# Point defects in crystals that contain tin: maximum gap near the Fermi level, substitution energy and distance to the site's neighbours

Here we consider 8 point defects in crystals that contain tin and report their maximum gap near the Fermi level, substitution energy and distance to the site's neighbours, which were calculated at the PBEsol level with VASP.

| crystal | crystal structure | defect | max. gap near the Fermi level (eV) | substitution energy (eV) | mean distance to neighbours (Å) |
|---|---|---|---|---|---|
| Ba2TiSnO6 | Fm-3m | Ni-doped, cell of 40 atoms | 1.792 | 9.0 | 1.940 |
| SiGeSnN4 | Pm | Bi-doped, cell of 28 atoms | 0.507 | 3.0 | 2.171 |
| ZrHf2SnO8 | Pmmm | Y-doped, cell of 24 atoms | 2.165 | 3.0 | 2.212 |
| ZnSnO3 | C2/m | In-doped, cell of 30 atoms | 1.622 | 2.4 | 2.169 |
| Ag2SnPbSe4 | I-4 | Bi-doped, cell of 32 atoms | 0.372 | 0.9 | 2.813 |
| CdSnO3 | Pnma | Ga-doped, cell of 40 atoms | 0.679 | -0.4 | 2.466 |
| Mg2GeSnO6 | R3 | Si-doped, cell of 40 atoms | 3.217 | -2.7 | 1.835 |
| BaSnO3 | cubic perovskite | Zr-doped, cell of 35 atoms | 1.652 | -5.8 | 2.082 |

There is no evident connection here between the distance to the site's neighbours and the substitution energy. The substitution energy ranges from -5.8 eV for Zr-doped BaSnO3 to 9.0 eV for Ni-doped Ba2TiSnO6.

These energies describe neutral defects and are referred to the pure elements as the source and sink of atoms.